Sheets that contain silicon: electron affinity and ionisation energy

Listed are 6 sheets that contain silicon together with their electron affinity and ionisation energy. The numbers come from calculations with LDA, run in GPAW 26.7.0. The crystal structures were relaxed beforehand with PBE, a different method from the one used for the values here.

```
crystal       electron affinity (eV)  ionisation energy (eV)
Si4Sn2As3P3                      4.0                   5.524
SiGeSn2Se2S6                     6.0                   6.458
SiGeSn2Se8                       5.9                   5.972
SiGeSn2S8                        6.0                   6.641
SiGeSn2Se6S2                     5.9                   6.156
SiGeSn2Se4S4                     6.0                   6.331
```

Of all entries, SiGeSn2S8 has the highest ionisation energy (6.641 eV) and Si4Sn2As3P3 has the lowest ionisation energy (5.524 eV). There is a general tendency for a higher ionisation energy to go with a larger electron affinity. Do not expect it to hold for every pair.